Band gaps of crystals that contain gallium

For 14 crystals that contain gallium, we calculated the band gaps with PBE in GPAW with local orbitals, and the results are gathered in the table below. All structures had first been relaxed with PBEsol, and the calculations were then done on those structures. The mean atomic mass is simply worked out from the formula, so it is not a result of the calculations.

```
crystal      structure  mean atomic mass (u)  band gap (eV)
AlGaPN            Pmm2                    35           0.00
AlGaIn2Se6          R3                    80           0.00
Ga2AsP          Pmn2_1                    61           1.16
Al2Ga2AsP3        Amm2                    45           1.39
GaAlAs2            R3m                    62           0.92
Li4GaAu2P          R3m                    65           0.00
GaInTe3            R32                   113           0.00
Ga2In6SbAs7       Amm2                    92           0.00
Ga3AsP2             Cm                    58           1.36
GaCuSeS             Cc                    61           0.52
GaAlAs2           P2/m                    62           0.15
AlGa2InAs4          Pm                    73           0.27
ScAlGa2N4         P2/m                    33           1.29
Al2Ga2AsP3          Pm                    45           1.30
```

- Ga2AsP and GaAlAs2 (P2/m) have nearly the same mean atomic mass (61 u and 62 u), yet their values of band gap differ clearly: 1.16 eV against 0.15 eV.
- There is a general tendency for the band gap to be smaller in crystals whose mean atomic mass is higher.
- Not every pair follows this. Although GaAlAs2 (R3m) has a higher mean atomic mass than AlGaPN (62 u against 35 u), its band gap is larger (0.92 eV against 0.00 eV).
- If we separate out the 4 crystals that contain indium, their band gap averages 0.07 eV. For the rest, the average is 0.81 eV.